The following values of minimum direct gap, ionisation energy and electron affinity were obtained from PBE calculations in SIESTA for 8 films with (001) faces that contain sulfur. The geometries used here come from a relaxation carried out beforehand with PBEsol.

```
crystal         crystal structure                   film  minimum direct gap (eV)  ionisation energy (eV)  electron affinity (eV)
La2SO6(001)                  C2/c                  4.0 Å                      4.8                     5.1                   0.349
BaZrS3(001)                  Pnma                 13.9 Å                      0.9                     5.6                   4.663
Na4SnS4(001)              P-42_1c                 10.4 Å                      2.2                     5.6                   3.427
KNa2SbS4(001)               I-42m                  7.8 Å                      2.4                     6.0                   3.535
Na2CdSnS4(001)              I-42m                  9.9 Å                      0.4                     6.0                   5.559
SnSO(001)                   P2_13                 11.5 Å                      1.0                     6.1                   5.117
ZrS2(001)                  P2_1/c                  6.2 Å                      1.2                     6.4                   5.121
Zn3W3S4O8(001)                  –  7 Å, S at the surface                      1.9                     6.8                   4.888
```

The minimum direct gap ranges from 0.4 eV for Na2CdSnS4(001) to 4.8 eV for La2SO6(001). The minimum direct gap broadly runs against the electron affinity: where the electron affinity is larger, the minimum direct gap is mostly smaller. One exception concerns ZrS2(001) and BaZrS3(001). The electron affinity is larger for ZrS2(001) (5.121 eV) than for BaZrS3(001) (4.663 eV), while the minimum direct gap of ZrS2(001), at 1.2 eV, is larger than that of BaZrS3(001), at 0.9 eV.